# Calculated substitution energy and change in volume per atom of arsenic-doped crystals

We calculated the substitution energy and change in volume per atom of 16 arsenic-doped crystals with r2SCAN in VASP and give the results in the table.

| crystal | crystal structure | defect | substitution energy (eV) | change in volume (%) |
|---|---|---|---|---|
| Cd2HgTe2S | P3m1 | As-doped, cell of 24 atoms | 0.9 | -2.402 |
| Ni3Pb2S2 | R-3m | As-doped, cell of 28 atoms | 0.8 | -1.880 |
| ZnHgTeS | Pmm2 | As-doped, cell of 32 atoms | 0.9 | -1.721 |
| Sn2Pb2SeS3 | R3m | As-doped, cell of 32 atoms | 1.1 | -1.280 |
| Hf2Ge | I4/mcm | As-doped, cell of 24 atoms | -0.6 | -0.178 |
| Mg2Si | antifluorite | As-doped, cell of 24 atoms | -1.0 | -0.057 |
| Si9Ge | R3m | As-doped, cell of 40 atoms | 0.4 | 0.068 |
| CaSe | rock salt | As-doped, cell of 32 atoms | 3.3 | 0.321 |
| Be3CdSeS3 | P3m1 | As-doped, cell of 32 atoms | 2.5 | 0.379 |
| SiGeSn | P3m1 | As-doped, cell of 24 atoms | 0.2 | 0.418 |
| LiMgP | half-Heusler | As-doped, cell of 48 atoms | 0.0 | 0.637 |
| TiMoP2 | Imm2 | As-doped, cell of 36 atoms | 0.6 | 0.650 |
| HgS | P3_221 | As-doped, cell of 24 atoms | 1.3 | 0.667 |
| Nb2PC | P6_3/mmc | As-doped, cell of 32 atoms | 0.6 | 0.687 |
| CdGeP2 | I-42d | As-doped, cell of 32 atoms | 0.1 | 0.749 |
| AlN | rock salt | As-doped, cell of 54 atoms | 9.1 | 4.320 |

The change in volume per atom is largest for As-doped AlN (4.320 %) and smallest for As-doped Cd2HgTe2S (-2.402 %). There is no clear connection here between the substitution energy and the change in volume per atom.

The energies listed are for neutral defects, where atoms are exchanged with the pure elements.